**Computed band gaps of crystals that contain selenium**

We calculated band gaps for 18 crystals that contain selenium. The method was GLLB-SC. The program was GPAW 26.7.0. The results are listed below. Geometries were taken from an HSE06+D3 relaxation done beforehand. Mean atomic masses were not calculated by the method. They are taken from the formula.

```
crystal,mean atomic mass (u),band gap (eV)
W2TeSe2S (P3m1),114.2,1.0
InSe (P6_3/mmc),96.9,1.2
InSe (R3m),96.9,1.1
AlIn2Se3 (P1),82.3,2.0
GeSeS (P2_1/c),61.2,3.0
As2Se3 (C2/m),77.4,1.1
Zr3Se5S (R3),77.8,1.2
Bi4P2Se3 (P-3m1),126.1,0.8
SnSe2 (P6_3mc),92.2,1.3
GeSe2 (P2_1/c),76.9,2.7
GaSe (P-6m2),74.3,1.8
Se2C (Pnma),56.7,3.8
GaSe (R3m),74.3,1.8
MoSe2 (R3m),84.6,1.5
GeSeS (Pc),61.2,3.1
PH2SeC8F3 (P-1),17.7,2.3
Bi4Sb2Se3 (P-3m1),146.3,0.9
Bi4As2Se3 (P-3m1),135.9,0.8
```

Where the mean atomic mass is higher, the band gap is usually smaller. SnSe2 and As2Se3 run against this tendency. The mean atomic mass of SnSe2 is higher, at 92.2 u against 77.4 u. Yet its band gap is larger, at 1.3 eV against 1.1 eV. GeSeS (Pc) and PH2SeC8F3 likewise break the pattern. The mean atomic mass is higher for GeSeS (Pc) (61.2 u) than for PH2SeC8F3 (17.7 u). The band gap of GeSeS (Pc) (3.1 eV) is still larger than that of PH2SeC8F3 (2.3 eV).